# Calculated change in volume per atom and distance to the site's neighbours of oxygen-doped crystals that contain boron

The table below lists the change in volume per atom and distance to the site's neighbours of 6 oxygen-doped crystals that contain boron, all calculated with PET-OMat-S in UPET.

| crystal | crystal structure | defect | change in volume (%) | mean distance to neighbours (Å) |
|---|---|---|---|---|
| ZrAlB4 | Pmmm | O-doped, cell of 24 atoms | 2.647 | 1.810 |
| BN | Cmc2_1 | O-doped, +1.6% biaxial strain in the (11-20) plane, cell of 32 atoms | -0.032 | 1.667 |
| AlB5N6 | R3 | O-doped, cell of 48 atoms | -0.163 | 1.665 |
| InBF4 | Pnma | O-doped, cell of 24 atoms | -0.610 | 1.424 |
| B3PN2 | Cm | O-doped, cell of 36 atoms | 1.460 | 1.794 |
| B2PN | P-4m2 | O-doped, cell of 32 atoms | 2.875 | 2.054 |

The distance to the site's neighbours ranges from 1.424 Å for O-doped InBF4 to 2.054 Å for O-doped B2PN. Every crystal keeps its place whether the table is sorted by change in volume per atom or by distance to the site's neighbours.